Using SevenNet-0 within SevenNet, we calculated the mean nearest-neighbour distance, transverse speed of sound and formation energy of 12 crystals of space group Pmn2_1. The results are collected in the table.

```
crystal	mean nearest-neighbour distance (Å)	transverse speed of sound (km/s)	formation energy (eV/atom)
NiPtSiGe	2.394	1.62	-0.5105
Zn2TeSe	2.543	1.75	-0.5865
Mg2TeSe	2.657	1.98	-1.0553
Al2SeS	2.371	2.03	-0.6992
FePI	2.396	2.28	-0.1062
CoNiSiGe	2.331	2.37	-0.4179
Mo2AsP	2.494	2.44	-0.5324
FeAsI	2.446	2.48	-0.0538
Mo2SiC	2.221	2.51	-0.2024
TiCo2MoSi2	2.379	2.79	-0.7405
NbNF	2.071	2.96	-1.6576
NbHN	1.806	2.99	-0.5388
```

The highest transverse speed of sound in the table, 2.99 km/s, belongs to NbHN, and the lowest, 1.62 km/s, to NiPtSiGe. With some exceptions, the crystals with a larger mean nearest-neighbour distance show a lower transverse speed of sound. A counterexample is given by FeAsI and Al2SeS. With a mean nearest-neighbour distance of 2.446 Å, FeAsI exceeds Al2SeS (2.371 Å) in this respect, but its transverse speed of sound, 2.48 km/s, is higher than the 2.03 km/s found for Al2SeS. A similar mean nearest-neighbour distance does not imply a similar transverse speed of sound, as the case of NiPtSiGe (2.394 Å, 1.62 km/s) and TiCo2MoSi2 (2.379 Å, 2.79 km/s) shows. Separating the 3 crystals that contain selenium from the rest gives mean transverse speed of sound values of 1.92 km/s and 2.49 km/s, respectively.